## Films with (010) faces and their mean nearest-neighbour distance and surface energy

The following table gives mean nearest-neighbour distance and surface energy for 8 films with (010) faces. Each value is a calculated one. The method is MACE-MPA-0, and the program is MACE.

```
crystal          crystal structure    film  mean nearest-neighbour distance (Å)  surface energy (J/m²)
TiSiO4(010)                   Cmmm   6.4 Å                                 1.79                  0.568
FeNiB2(010)                 P2_1/m   9.0 Å                                 1.93                  2.575
TiNbO4(010)                   Cmmm   3.4 Å                                 1.97                  1.066
ZrHfO4(010)                     Pc  15.9 Å                                 2.02                  0.982
ZrHfCo4Si4(010)               C2/m   7.4 Å                                 2.33                  2.371
PtGe(010)                     Pnma   9.2 Å                                 2.50                  1.052
Sc2Pt3Si2(010)                Pbam  13.0 Å                                 2.54                  1.536
ZrGe(010)                     Pnma   7.9 Å                                 2.67                  1.501
```

In this table, the mean nearest-neighbour distance of ZrGe(010) is the largest, at 2.67 Å. That of TiSiO4(010) is the smallest, at 1.79 Å. Knowing the surface energy of a crystal here says little about its mean nearest-neighbour distance.